Table of formation energy and maximum atomic spin moment for crystals that contain antimony

The data set covers 8 crystals that contain antimony. Their formation energy and maximum atomic spin moment are computed values, from PBE+U calculations run in VASP 6.6.1. Unlike the other columns, the mean atomic mass comes straight from the composition and involves no calculation of the crystal.

```
crystal,mean atomic mass (u),formation energy (eV/atom),max. spin moment of an atom (μB)
Ca2CrSbO6 (P2_1/m),34.99,-2.687,2.90
CsV3SbO9 (Pmn2_1),39.39,-2.287,1.09
Ni3SbF12 (Im-3m),32.86,-2.272,1.73
Mn3Zn2SbO8 (P6_3mc),38.95,-1.932,4.41
Cr2SbO5 (I4_1/amd),38.22,-1.910,3.18
FeSb2O4 (P4_2/mbc),51.91,-1.712,3.74
Eu3ZrBi3Sb2 (P6_3/mcm),157.51,-0.676,6.74
EuAg2Sn3Sb (Pnma),120.80,-0.222,6.75
```

The highest formation energy in the table belongs to EuAg2Sn3Sb (-0.222 eV/atom), and the lowest to Ca2CrSbO6 (-2.687 eV/atom). On the whole, formation energy and maximum atomic spin moment rise together: where the formation energy is higher, the maximum atomic spin moment tends to be larger as well. The trend does not hold for CsV3SbO9 and Ca2CrSbO6. Although CsV3SbO9 has the higher formation energy of the two (-2.287 eV/atom versus -2.687 eV/atom), its maximum atomic spin moment of 1.09 μB is smaller than that of Ca2CrSbO6 (2.90 μB). Averaged over the 5 entries that contain oxygen, the formation energy is -2.106 eV/atom, compared with -1.057 eV/atom for the rest.